## Calculated c-axis lattice thermal conductivity at 300 K and elastic constant C44 for crystals of three elements

Below are the c-axis lattice thermal conductivity at 300 K and elastic constant C44 of 8 crystals of three elements. Every value was computed with PBEsol using VASP.

```
crystal   structure  c-axis lattice thermal conductivity at 300 K (W/(m K))  C44 (GPa)
Li2HfN2       P-3m1                                                     6.8     114.48
NaCoO2         R-3m                                                    13.0      76.67
Al2GaSb3      I-4m2                                                    25.5      37.36
GaCuO2     P6_3/mmc                                                    39.3      30.25
SrClF        P4/nmm                                                     2.0      27.92
Al4Sb3P         R3m                                                    14.5      27.22
AlGa4Sb5        R3m                                                    22.0      27.20
SrCN2          R-3m                                                    10.1       5.79
```

There is no clear trend linking the elastic constant C44 to the c-axis lattice thermal conductivity at 300 K in this set. Of all the entries, Li2HfN2 comes out with the highest elastic constant C44 (114.48 GPa) and SrCN2 with the lowest elastic constant C44 (5.79 GPa).